Calculated formation energy, volume per atom and density for crystals of space group I4/mmm

Below you will find formation energy, volume per atom and density of 7 crystals of space group I4/mmm. The numbers come from SevenNet-l3i5 calculations run in SevenNet 0.13.0.

\begin{tabular}{lrrr}
\hline
crystal & formation energy (eV/atom) & volume per atom (Å³) & density (g/cm³) \\
\hline
BaCdSb2 & -0.616 & 33.13 & 6.181 \\
K2WBr2Cl4 & -1.313 & 30.17 & 3.446 \\
Na4MgTe2Cl2 & -1.215 & 25.99 & 3.141 \\
Mg2Bi & -0.029 & 25.73 & 5.542 \\
LiTlPd2 & -0.404 & 16.70 & 10.544 \\
Ca2In2O5 & -1.693 & 15.70 & 4.579 \\
CrSi2 & -0.414 & 11.94 & 5.016 \\
\hline
\end{tabular}

In most cases a higher formation energy goes along with a higher density. Na4MgTe2Cl2 and Ca2In2O5 are a case where it does not hold. Na4MgTe2Cl2 has -1.215 eV/atom for formation energy and Ca2In2O5 has -1.693 eV/atom, yet the density of Na4MgTe2Cl2 is lower, at 3.141 g/cm³ against 4.579 g/cm³. Mg2Bi comes out on top for formation energy with -0.029 eV/atom, while Ca2In2O5 sits at the bottom with -1.693 eV/atom.